## Computed density, formation energy and mean nearest-neighbour distance for crystals of four elements

The table lists the density, formation energy and mean nearest-neighbour distance of 20 crystals of four elements, calculated with PBE+D3(BJ) in VASP. Only the chemical formula is needed for the mean atomic mass, so it is not a result of the calculations.

| crystal | structure | mean atomic mass (u) | density (g/cm³) | formation energy (eV/atom) | mean nearest-neighbour distance (Å) |
|---|---|---|---|---|---|
| Li3Al2GaS6 | C2 | 28 | 2.53 | -1.09 | 2.32 |
| Al4As2PN | Pmm2 | 38 | 3.15 | 0.07 | 2.12 |
| ZrTiBr3Cl3 | P31m | 61 | 3.68 | -1.67 | 2.51 |
| Al3Ga3P2N4 | Amm2 | 34 | 4.04 | -0.31 | 2.01 |
| Ba2GaAuCl8 | P4mm | 69 | 4.21 | -1.59 | 2.67 |
| Ti2Sn2SeS7 | Cm | 53 | 4.24 | -0.86 | 2.47 |
| Ti2Sn2Te3S5 | Pm | 73 | 5.11 | -0.69 | 2.56 |
| In8Te3Se3S2 | Pm | 100 | 5.39 | -0.41 | 2.66 |
| NbInSe2S2 | P3m1 | 72 | 5.62 | -0.53 | 2.58 |
| Na4Au2TeC | Amm2 | 78 | 5.68 | -0.05 | 2.47 |
| CdPbSeS | P3m1 | 108 | 6.22 | -0.41 | 2.67 |
| BiSb6AsSe12 | Pm | 98 | 6.26 | -0.27 | 2.79 |
| TaNb3Se4S4 | P3m1 | 75 | 6.27 | -0.99 | 2.52 |
| SbAsTe2Se | R3m | 106 | 6.41 | -0.12 | 2.89 |
| ZrHf2SnSe8 | P2/m | 100 | 6.71 | -1.06 | 2.68 |
| WMo2SnSe8 | P-6m2 | 94 | 7.44 | -0.43 | 2.60 |
| Ti2Pt3Se8S2 | P-3m1 | 92 | 7.55 | -0.70 | 2.50 |
| Pt3SnSe2S6 | P3m1 | 88 | 7.58 | -0.44 | 2.47 |
| FeRuTeC | Pmn2_1 | 74 | 7.90 | 0.25 | 2.17 |
| W4As3Te2Br3 | Pm | 121 | 9.22 | 0.03 | 2.60 |

The largest mean nearest-neighbour distance belongs to SbAsTe2Se (2.89 Å). The smallest belongs to Al3Ga3P2N4 (2.01 Å). The mean nearest-neighbour distance and the mean atomic mass tend to rise together: a larger mean nearest-neighbour distance usually comes with a higher mean atomic mass. Ba2GaAuCl8 does not follow this tendency: its mean nearest-neighbour distance is larger than that of Ti2Pt3Se8S2 (2.67 Å compared with 2.50 Å), yet its mean atomic mass is lower (69 u compared with 92 u). The comparison of NbInSe2S2 with Pt3SnSe2S6 likewise departs from the trend: with a larger mean nearest-neighbour distance of 2.58 Å against 2.47 Å, NbInSe2S2 still has a lower mean atomic mass, 72 u compared with 88 u.